Crystals that contain antimony: Debye temperature and Young's modulus

For 9 crystals that contain antimony, the Debye temperature and Young's modulus were calculated with PET-MAD-S 1.6 in UPET and are given below.

```
crystal     structure  elastic Debye temperature (K)  Young's modulus (GPa)
AlIn2SbP2       I-4m2                          278.6                  74.49
CdSiSb2          P3m1                          176.9                  38.33
RuSb2            Pnnm                          363.3                 202.45
Na2Mg2SbAs       Pmma                          226.2                  33.35
Ga5SbAs6         P31m                          185.7                  36.91
K2ZnCdSb2       P-6m2                          214.5                  44.28
Ga2InSb2P       I-4m2                          252.7                  71.57
Nb12BiSb3        Fm-3                          370.0                 209.08
AlIn4Sb2P3        R3m                          252.8                  67.56
```

A higher Young's modulus mostly goes with a higher Debye temperature. Compare CdSiSb2 and Na2Mg2SbAs: Young's modulus 38.33 GPa and 33.35 GPa, Debye temperature 176.9 K and 226.2 K. Despite the higher Young's modulus, CdSiSb2 has the lower Debye temperature. Of all entries, the Young's modulus is highest for Nb12BiSb3, at 209.08 GPa, and lowest for Na2Mg2SbAs, at 33.35 GPa.